This table gives density of states near the Fermi level and work function for 15 films with (010) faces that contain germanium. Calculations done in the unnamed code at the r2SCAN level. Note on geometry. Relaxed earlier with PBE, a different method.

| crystal | crystal structure | film | DOS within 0.2 eV of the Fermi level (states/eV per atom) | work function (eV) |
|---|---|---|---|---|
| Ni2Pd2PtSi2Ge(010) | – | 12 Å, Pt at the surface | 0.495 | 4.934 |
| W2MoSi4Ge2(010) | Imm2 | 9.8 Å | 0.544 | 4.899 |
| NiPdSiGe(010) | – | 12 Å, Ge at the surface | 0.519 | 4.861 |
| WMoSi2Ge2(010) | Cm | 9.8 Å | 0.561 | 4.842 |
| Pt2SiGe(010) | Pmc2_1 | 6.1 Å | 0.511 | 4.800 |
| PdPtSiGe(010) | Pmc2_1 | 18.5 Å | 0.382 | 4.735 |
| Ti2Pt2Si3Ge(010) | – | 9 Å, Ge at the surface | 0.523 | 4.680 |
| WSiGe(010) | Pmmn | 12.1 Å | 0.541 | 4.597 |
| TiNbGe4(010) | Amm2 | 5.6 Å | 0.732 | 4.557 |
| TaNi4Si2Ge(010) | – | 12 Å, Ta at the surface | 0.530 | 4.466 |
| Ni2SiGe(010) | – | 12 Å, Ge at the surface | 0.485 | 4.408 |
| SiGe2Pb(010) | Cm | 6.3 Å | 0.295 | 4.288 |
| Ni4Si2GeSn(010) | – | 12 Å, Sn at the surface | 0.411 | 4.176 |
| Ti2SiGe(010) | C2/m | 7.3 Å | 0.764 | 4.161 |
| Na2Au2GePb(010) | Cm | 9.3 Å | 0.313 | 3.709 |

Density of states near the Fermi level shows no clear dependence on work function in these rows.